Calculated outward shift of the neighbours, density of states near the Fermi level and maximum shift of a host atom of palladium vacancies in crystals that contain palladium

Calculations with PBEsol in VASP supply the outward shift of the neighbours, density of states near the Fermi level and maximum shift of a host atom of 8 palladium vacancies in crystals that contain palladium, and these values make up the table below.

| crystal | crystal structure | defect | mean outward shift of neighbours (Å) | DOS within 0.4 eV of the Fermi level (states/eV per atom) | max. shift of a host atom (Å) |
|---|---|---|---|---|---|
| PdTeSe | P3m1 | Pd vacancy, cell of 26 atoms | 0.241 | 0.440 | 0.375 |
| SrPd2 | cubic Laves | Pd vacancy, cell of 23 atoms | 0.013 | 0.437 | 0.035 |
| PdPt3Si2 | Amm2 | Pd vacancy (site 1 of 2), cell of 35 atoms | -0.013 | 0.195 | 0.099 |
| Lu2Pd2Pb | P4/mbm | Pd vacancy, cell of 29 atoms | -0.037 | 0.533 | 0.114 |
| PdPt | P4/mmm | Pd vacancy, −0.5% biaxial strain in the (001) plane, cell of 31 atoms | -0.055 | 1.457 | 0.081 |
| Cu3Pd | P4/mmm | Pd vacancy, −2% biaxial strain in the (001) plane, cell of 31 atoms | -0.055 | 0.331 | 0.087 |
| AgPd2Sn2 | P3m1 | Pd vacancy (next to 3 Ag, 3 Pd and 5 Sn), cell of 29 atoms | -0.080 | 0.341 | 0.186 |
| MnPd | CsCl type | Pd vacancy, cell of 31 atoms | -0.121 | 0.653 | 0.121 |

Among these crystals, the Pd vacancy in PdTeSe has the largest outward shift of the neighbours and the Pd vacancy in MnPd the smallest. In this table, the outward shift of the neighbours and the density of states near the Fermi level show no clear relation to each other.